**Computed density of states near the Fermi level and defect formation energy of selected point defects in crystals that contain carbon**

For 8 point defects in crystals that contain carbon, the table reports the density of states near the Fermi level and defect formation energy, computed at the PBEsol level in SIESTA.

```
crystal   crystal structure                                                                      defect  DOS within 0.4 eV of the Fermi level (states/eV per atom)  defect formation energy (eV)
Ge3C                   P3m1                                            H interstitial, cell of 37 atoms                                                      0.196                         -0.03
LiC6                 P6/mmm        Li vacancy, −3% biaxial strain in the (0001) plane, cell of 41 atoms                                                      0.159                          1.01
CrMoC2                P-3m1                                                Mo vacancy, cell of 35 atoms                                                      0.530                          5.46
Ti5C2N3                C2/m                                                 C vacancy, cell of 29 atoms                                                      0.334                          0.99
HfC                  I4/mmm          C vacancy, +1% biaxial strain in the (001) plane, cell of 31 atoms                                                      0.191                         -0.62
Hf8C5                  R-3m                                   C vacancy (site 3 of 3), cell of 25 atoms                                                      0.443                          2.36
BaPd2TeC               P4mm                                                Te vacancy, cell of 29 atoms                                                      0.446                          1.02
Sc2BC2               I4/mmm  N interstitial, −0.75% biaxial strain in the (001) plane, cell of 26 atoms                                                      0.264                          0.12
```

The density of states near the Fermi level ranges from 0.159 states/eV per atom for the Li vacancy in LiC6 to 0.530 states/eV per atom for the Mo vacancy in CrMoC2. The density of states near the Fermi level and the defect formation energy broadly increase together: where the density of states near the Fermi level is higher, the defect formation energy is usually higher. The H interstitial in Ge3C and the Li vacancy in LiC6 run against the tendency: with a density of states near the Fermi level of 0.196 states/eV per atom against 0.159 states/eV per atom, the H interstitial in Ge3C has the higher density of states near the Fermi level, whereas its defect formation energy, -0.03 eV against 1.01 eV, is lower. The energies listed refer to neutral defects, for which atoms are exchanged with the pure elements.